The table below lists the band gap and lattice parameter a of 13 crystals with the half-Heusler structure. All values were calculated with rev-vdW-DF2 in CP2K.

```
crystal  band gap (eV)   a (Å)
LiZnP            1.303  5.7437
TiCoSb           1.076  5.8992
TiNiSn           0.477  5.9564
AlCuAg           0.000  5.9248
ScAuSn           0.210  6.4980
ScPtSb           0.617  6.3898
AlCuIr           0.000  5.6904
LuPtBi           0.000  6.6670
RuWSi            0.000  5.8136
LuPdBi           0.000  6.6498
ZrPdSi           0.818  6.0974
PdPtSi           0.000  5.7210
ScNiSb           0.274  6.1106
```

There is no clear trend linking the band gap to the lattice parameter a in this set.